We calculated the volume per atom and density of 13 crystals of space group C2. The method was SevenNet-0, and the program was SevenNet. The mean atomic mass needs no calculation. The formula fixes it.

| crystal | mean atomic mass (u) | volume per atom (Å³) | density (g/cm³) |
|---|---|---|---|
| AlBN2 | 16.5 | 9.17 | 2.980 |
| LiScN2O7 | 17.4 | 10.16 | 2.852 |
| Zr3Hf2VN6 | 63.8 | 11.66 | 9.089 |
| TiNbSi2Ge2 | 57.0 | 15.49 | 6.115 |
| Si3PbO8 | 35.0 | 16.18 | 3.588 |
| K2GeSnO4 | 41.7 | 17.76 | 3.897 |
| Al2Ga2As3N | 54.0 | 19.94 | 4.498 |
| ZrHf5S2 | 131.0 | 20.71 | 10.501 |
| CuAg5As2S8 | 63.1 | 22.46 | 4.664 |
| CoCu2SnSe4 | 77.6 | 23.12 | 5.572 |
| AlGa3Cd2S8 | 51.2 | 23.59 | 3.607 |
| Zn2Sn2SbAs2P | 83.8 | 26.73 | 5.209 |
| GaIn3Te2Se2 | 103.4 | 30.60 | 5.611 |

ZrHf5S2 has the highest density in the table, 10.501 g/cm³. LiScN2O7 has the lowest, 2.852 g/cm³. As a rule, the mean atomic mass is higher where the density is higher. The rule does not always hold. Among the departures from this tendency is TiNbSi2Ge2. Its density of 6.115 g/cm³ exceeds the 5.209 g/cm³ of Zn2Sn2SbAs2P, whereas its mean atomic mass (57.0 u) is lower than the 83.8 u found for Zn2Sn2SbAs2P. Zn2Sn2SbAs2P is less dense than TiNbSi2Ge2 because its atoms take up more room. The volume per atom is 26.73 Å³ for Zn2Sn2SbAs2P and 15.49 Å³ for TiNbSi2Ge2. This is enough to outweigh the heavier atoms of Zn2Sn2SbAs2P, since density is mass per atom over volume per atom. Split the table in two. The 3 crystals that contain oxygen have a mean density of 3.446 g/cm³. The remaining ones average 5.785 g/cm³.